## Results for crystals that contain zinc: volume per atom and minimum direct gap

Below are 9 crystals that contain zinc with their volume per atom and minimum direct gap. The values come from calculations with MS2, run in GPAW. The mean atomic mass comes from the chemical formula, not from the calculations.

```
crystal,structure,mean atomic mass (u),volume per atom (Å³),minimum direct gap (eV)
KZnF3,cubic perovskite,32,13.4,5.9
ZnSO4,I-4,27,14.9,5.6
ZnCdHgSe3,P3m1,103,26.7,0.3
Zn5CdSe2S4,P3m1,60,21.5,1.7
Zn2TeSe,R3m,84,25.2,0.9
ZnO,zinc blende,41,11.9,0.6
ZnCdSeS,R3m,72,23.9,1.5
MgZnSe2,P3m1,62,24.4,2.1
ZnSe,zinc blende,72,22.6,1.7
```

In general, the higher the mean atomic mass, the smaller the minimum direct gap. Not every pair fits. For ZnSe the mean atomic mass is 72 u, for ZnO it is 41 u, so ZnSe has the higher mean atomic mass. Its minimum direct gap, 1.7 eV, is still larger than that of ZnO, 0.6 eV. Crystals that contain selenium, 6 of them, have a mean minimum direct gap of 1.4 eV. The remaining ones have a mean of 4.0 eV.